**Defect formation energy and density of states near the Fermi level of cobalt interstitials**

For 7 cobalt interstitials, the table gives the defect formation energy and density of states near the Fermi level as calculated with PBEsol using GPAW.

| crystal | crystal structure | defect | defect formation energy (eV) | DOS within 0.4 eV of the Fermi level (states/eV per atom) |
|---|---|---|---|---|
| CoSi2 | fluorite | Co interstitial, cell of 25 atoms | 1.28 | 0.35 |
| Al5Co2 | P6_3/mmc | Co interstitial, cell of 29 atoms | 0.63 | 0.39 |
| CoNiSi4 | Pmmn | Co interstitial, cell of 25 atoms | 0.12 | 0.23 |
| CoNi3Si8 | Pmmm | Co interstitial, cell of 25 atoms | 0.02 | 0.21 |
| Co3NiSi8 | Cmmm | Co interstitial, cell of 25 atoms | -0.05 | 0.28 |
| CaAl9CoAu | P-6m2 | Co interstitial, cell of 25 atoms | -0.15 | 0.33 |
| CoWSi4 | P4/mmm | Co interstitial, cell of 25 atoms | -0.58 | 0.36 |

At 1.28 eV, the defect formation energy of the Co interstitial in CoSi2 is the highest in the table. That of the Co interstitial in CoWSi4, at -0.58 eV, is the lowest. The defect formation energy does not follow the density of states near the Fermi level in any clear way here. The defects are neutral, and their energies are for atoms exchanged with the pure elements.